r2SCAN calculations in the unnamed plane-wave code supply the band gap, effective hole mass and effective electron mass for the 9 crystals of three elements of this table.

\begin{tabular}{lrrr}
\hline
crystal & band gap (eV) & hole mass (mₑ) & electron mass (mₑ) \\
\hline
AlAuSe2 (I-42d) & 0.62 & 0.27 & 0.09 \\
Ga7BP8 (Pm) & 1.31 & 0.30 & 0.27 \\
MgZnTe2 (P3m1) & 1.83 & 0.35 & 0.14 \\
Ag2SiTe3 (Cmc2\_1) & 0.82 & 0.52 & 0.13 \\
FeTeSe (Pmn2\_1) & 0.61 & 0.54 & 1.42 \\
CaMg3C8 (Immm) & 2.39 & 1.40 & 0.46 \\
CsMgBr3 (P6\_3/mmc) & 4.94 & 1.44 & 0.32 \\
K2TeCl6 (Fm-3m) & 2.70 & 1.83 & 0.56 \\
HfTiO4 (Pmc2\_1) & 3.18 & 3.74 & 1.62 \\
\hline
\end{tabular}

Where the effective hole mass is larger, the band gap is usually larger as well. FeTeSe runs against this: its effective hole mass is larger than that of Ga7BP8 (0.54 mₑ against 0.30 mₑ), yet its band gap is smaller (0.61 eV against 1.31 eV).